### Computed values: minimum direct gap, electron affinity and ionisation energy of films with (110) faces

Below are the minimum direct gap, electron affinity and ionisation energy of 15 films with (110) faces. We calculated them with HSEsol, using VASP. The calculations used structures already relaxed with a different method, PBE.

\begin{tabular}{lrrrrr}
\hline
crystal & crystal structure & film & minimum direct gap (eV) & electron affinity (eV) & ionisation energy (eV) \\
\hline
SnO2(110) & – & 7 Å, Sn at the surface & 3.0 & 5.1 & 8.033 \\
LiAgF2(110) & Pmn2\_1 & 8.5 Å & 3.2 & 4.6 & 7.782 \\
SiO2(110) & C222\_1 & 13.2 Å & 3.1 & 4.6 & 7.683 \\
GeSe2(110) & I-42d & 12.9 Å & 2.3 & 4.5 & 6.860 \\
CdPdO2(110) & Pmna & 3.5 Å & 1.9 & 4.6 & 6.510 \\
CdSe(110) & zinc blende & 4.4 Å & 2.7 & 3.7 & 6.397 \\
AlAs(110) & zinc blende & 4.1 Å & 2.8 & 3.5 & 6.160 \\
GaCuSe2(110) & I-42d & 6.0 Å & 1.9 & 4.5 & 6.142 \\
InN(110) & zinc blende & 7.1 Å & 1.3 & 4.7 & 6.011 \\
ZnTe(110) & zinc blende & 10.9 Å & 2.4 & 3.4 & 5.804 \\
InP(110) & zinc blende & 10.5 Å & 1.7 & 3.9 & 5.647 \\
SnS(110) & Pnma & 7.6 Å & 1.6 & 4.1 & 5.604 \\
InAs(110) & zinc blende & 17.5 Å & 0.8 & 4.4 & 5.277 \\
SiGe(110) & zinc blende & 9.9 Å, H-capped & 1.7 & 3.3 & 4.975 \\
NaLaO2(110) & I4\_1/amd & 5.1 Å & 2.3 & 1.6 & 3.923 \\
\hline
\end{tabular}

SnO2(110) has the largest electron affinity in the table, at 5.1 eV. NaLaO2(110) has the smallest electron affinity, at 1.6 eV. Crystals with a higher ionisation energy tend to have a larger electron affinity as well. The rule is not strict. GeSe2(110) is an exception. Its ionisation energy is higher than that of InN(110) (6.860 eV against 6.011 eV). Yet its electron affinity is smaller: 4.5 eV against 4.7 eV. Likewise, compare AlAs(110) with InAs(110). With 6.160 eV, AlAs(110) has the higher ionisation energy, while InAs(110) has 5.277 eV. Still, the electron affinity of AlAs(110) is smaller: 3.5 eV, whereas InAs(110) has 4.4 eV.